This table holds the maximum lasting d-shell moment and Sommerfeld coefficient of 9 crystals of space group P-6m2, calculated with PBEsol+DMFT in w2dynamics. The structures were relaxed beforehand with PBEsol, not with the method used here. The calculations assume a paramagnet at 600 K. The mean atomic mass in the table is not a calculated result. It follows from the formula.

| crystal | max. lasting moment of a d shell (μB) | Sommerfeld coefficient γ (mJ/(K²·mol of atoms)) | mean atomic mass (u) |
|---|---|---|---|
| Fe3GePb2 | 1.42 | 30.47 | 109 |
| Ta3Nb2N5 | 0.03 | 0.07 | 80 |
| Ta3V2N5 | 0.05 | 0.19 | 71 |
| ZrTi | 0.16 | 2.21 | 70 |
| NiCu | 0.33 | 10.07 | 61 |
| Fe3Co4Ni | 1.43 | 13.62 | 58 |
| Fe3N | 1.39 | 7.68 | 45 |
| Mn3N | 0.33 | 2.31 | 45 |
| V3N | 0.38 | 3.60 | 42 |

Fe3Co4Ni has the largest maximum lasting d-shell moment in the table, 1.43 μB, and Ta3Nb2N5 has the smallest maximum lasting d-shell moment, 0.03 μB. Sorting by Sommerfeld coefficient roughly sorts by maximum lasting d-shell moment too, since larger Sommerfeld coefficients tend to come with larger maximum lasting d-shell moments. NiCu and V3N go against this. NiCu has the larger Sommerfeld coefficient of the two, 10.07 mJ/(K²·mol of atoms) compared with 3.60 mJ/(K²·mol of atoms), but its maximum lasting d-shell moment, 0.33 μB, is smaller than the 0.38 μB of V3N. The 3 crystals that contain iron have a mean maximum lasting d-shell moment of 1.41 μB, the others one of 0.21 μB.